We calculated the densities of states near the Fermi level of 14 crystals of three elements with LDA, using Quantum ESPRESSO. The results are listed below. Before the calculations, each structure was relaxed using PBE. The mean atomic mass was obtained from the formula and is not an output of the runs.

```
crystal   structure  mean atomic mass (u)  DOS within 0.2 eV of the Fermi level (states/eV per atom)
NiAuSn2       P-6m2                 123.3                                                       0.43
CoNiTe2       P-3m1                  93.2                                                       0.80
Zn5Te4S      I4/mmm                  86.9                                                       0.30
W3Mo2N5       P-6m2                  81.3                                                       0.58
Nb2Cu3Ag       R-3m                  80.7                                                       1.66
PtIrO4         Cmmm                  75.2                                                       0.70
Pd4Si3Ge         R3                  72.8                                                       0.30
V2W3N5        P-6m2                  72.3                                                       0.38
AlCu2Sb      Pmn2_1                  69.0                                                       0.33
TiTaSi4        F222                  56.9                                                       0.26
CrFe2Ni        P4mm                  55.6                                                       1.68
ZrTi3Si4         Pm                  43.4                                                       0.32
Co2RuSi6      P-3m1                  43.0                                                       0.37
TiAlN          P31m                  29.6                                                       0.42
```

In this table the density of states near the Fermi level and the mean atomic mass show no clear relation. The 3 crystals that contain nickel have a mean density of states near the Fermi level of 0.97 states/eV per atom, the others a mean of 0.51 states/eV per atom. The density of states near the Fermi level is highest for CrFe2Ni, at 1.68 states/eV per atom, and lowest for TiTaSi4, at 0.26 states/eV per atom.